This covers 7 crystals of space group Cm. The minimum optical phonon frequency, maximum zone-centre phonon frequency without LO shift and Young's modulus in the table were all obtained from PET-MAD-S 1.6+D3(BJ) calculations in UPET.

\begin{tabular}{lrrr}
\hline
crystal & min. optical phonon at Γ (cm⁻¹) & max. phonon at Γ, no LO shift (cm⁻¹) & Young's modulus (GPa) \\
\hline
Al2Ga2InN5 & 118.5 & 745.3 & 266.8 \\
BeCu2SiSeS3 & 94.5 & 571.6 & 107.0 \\
Al2Ga2InP5 & 72.1 & 443.7 & 112.7 \\
AlIn2AsP2 & 64.8 & 417.7 & 86.1 \\
Al2Ga2InAs5 & 55.5 & 365.6 & 93.8 \\
Al2Ga2InSb5 & 41.9 & 321.9 & 66.0 \\
GeSnSb4Te8 & 33.9 & 181.7 & 43.6 \\
\hline
\end{tabular}

Al2Ga2InN5 has the highest Young's modulus in the table (266.8 GPa), and GeSnSb4Te8 has the lowest Young's modulus (43.6 GPa). There is a general tendency for the Young's modulus to be higher where the minimum optical phonon frequency is higher, with some exceptions. BeCu2SiSeS3 doesn't fit that tendency. Its minimum optical phonon frequency is higher than that of Al2Ga2InP5 (94.5 cm⁻¹ against 72.1 cm⁻¹), yet its Young's modulus is lower (107.0 GPa against 112.7 GPa). Going down the group in Al2Ga2InN5 266.8 GPa, Al2Ga2InP5 112.7 GPa, Al2Ga2InAs5 93.8 GPa, Al2Ga2InSb5 66.0 GPa, the Young's modulus falls with each step.